This report covers 6 crystals of space group I-42d that contain phosphorus. Their lattice parameter c and mean nearest-neighbour distance were obtained from r2SCAN+D3(BJ)-ATM calculations carried out in the unnamed plane-wave code and are given in the following table.

```
crystal   c (Å)  mean nearest-neighbour distance (Å)
AgPN2     7.427                                1.826
MgSiP2   10.132                                2.318
CdSiP2   10.438                                2.325
MgGeP2   10.566                                2.376
Ga2AsP   11.066                                2.378
Ga2SbP   11.449                                2.437
```

The largest lattice parameter c in the table belongs to Ga2SbP (11.449 Å), the smallest to AgPN2 (7.427 Å). The sequence of crystals is the same whether they are arranged by lattice parameter c or by mean nearest-neighbour distance.